**Debye temperature and band gap for a set of crystals that contain zinc**

We calculated Debye temperature and band gap for 7 crystals that contain zinc with PBEsol+U. VASP was used for all runs. The results are listed below.

| crystal | structure | elastic Debye temperature (K) | band gap (eV) |
|---|---|---|---|
| HgZnTe2 | P-4m2 | 171 | 0.18 |
| Zn2TeSe | P3m1 | 243 | 0.80 |
| MgZnSi2Sb2As2 | C2 | 284 | 0.39 |
| ZnSiSbAs | I2_12_12_1 | 307 | 0.36 |
| Ba2ZnTeO6 | Fm-3m | 404 | 0.84 |
| BaSrZnTeO6 | F-43m | 450 | 1.09 |
| Sr2ZnTeO6 | Fm-3m | 497 | 1.41 |

For Sr2ZnTeO6 the Debye temperature is 497 K, the highest value here. For HgZnTe2 it is 171 K, the lowest value. The band gap and the Debye temperature tend to increase together in this table. Compare Zn2TeSe with ZnSiSbAs. The band gap is 0.80 eV for Zn2TeSe and 0.36 eV for ZnSiSbAs. The Debye temperature is 243 K for Zn2TeSe and 307 K for ZnSiSbAs, so Zn2TeSe has the lower Debye temperature despite its larger band gap. The 3 crystals that contain oxygen have a mean Debye temperature of 450 K. The others have a mean of 251 K.